**Calculated maximum atomic spin moment and density of states near the Fermi level of point defects in crystals that contain cobalt**

The maximum atomic spin moment and density of states near the Fermi level of 10 point defects in crystals that contain cobalt were calculated with LAK in VASP, and the results are collected in the following table. Prior to these calculations, all structures were relaxed with PBE.

\begin{tabular}{lrrrr}
\hline
crystal & crystal structure & defect & max. spin moment of an atom (μB) & DOS within 0.4 eV of the Fermi level (states/eV per atom) \\
\hline
TiNbCo4 & F-43m & W-doped, cell of 24 atoms & 1.7 & 1.010 \\
FeCoMo4B4 & P4/m & 25\% Ga & 2.8 & 0.496 \\
Co3Ir & P6\_3/mmc & Cu-doped, cell of 24 atoms & 2.1 & 0.709 \\
Zr2FeCo3 & R-3m & 25\% Na & 2.8 & 0.692 \\
Co2Ni9Pt & P4/mmm & 11.1\% Cu & 2.1 & 0.896 \\
Mn2CoSi & F-43m & Co vacancy, cell of 31 atoms & 3.5 & 0.734 \\
Al2CoNi & Imm2 & Co vacancy (site 1 of 3), cell of 23 atoms & 1.2 & 0.350 \\
FeCo & CsCl type & 25\% Ru & 3.2 & 0.240 \\
Co & fcc & 6.25\% Ru & 2.0 & 0.590 \\
TaNbCo4 & F-43m & Ta-on-Co antisite, cell of 24 atoms & 1.7 & 0.818 \\
\hline
\end{tabular}

The density of states near the Fermi level shows no systematic dependence on the maximum atomic spin moment for these crystals. With 3.5 μB, the Co vacancy in Mn2CoSi has the largest maximum atomic spin moment of all entries, whereas the maximum atomic spin moment of the Co vacancy in Al2CoNi, 1.2 μB, is the smallest.